## Results for crystals of three elements: volume per atom and density

This table records the volume per atom and density obtained for 10 crystals of three elements. All values were calculated with PBE in VASP 6.6.1.

| crystal | structure | volume per atom (Å³) | density (g/cm³) |
|---|---|---|---|
| ZnCd3Te4 | P4/mmm | 27.7 | 6.850 |
| ScZr3N4 | I-43m | 11.7 | 6.664 |
| TaNb3F2 | R-3m | 20.8 | 6.625 |
| HfBe2Si2 | P-1 | 14.2 | 5.910 |
| AlGa3Ru | P4mm | 22.1 | 5.068 |
| Ba4YW | P4/mmm | 48.6 | 4.680 |
| Be3Ga3C2 | P-6m2 | 12.2 | 4.417 |
| InFe2H3 | P-6m2 | 19.9 | 3.194 |
| CaB2H2 | P-3m1 | 8.3 | 2.540 |
| Li3SiS2 | R-3m | 23.6 | 1.324 |

Ba4YW had the largest volume per atom in the table (48.6 Å³), and CaB2H2 had the smallest volume per atom (8.3 Å³). No clear relation between density and volume per atom was seen in this table. Each density was computed from two quantities, the mean atomic mass in u and the volume per atom in Å³. Their quotient, multiplied by 1.6605, gave the density in g/cm³.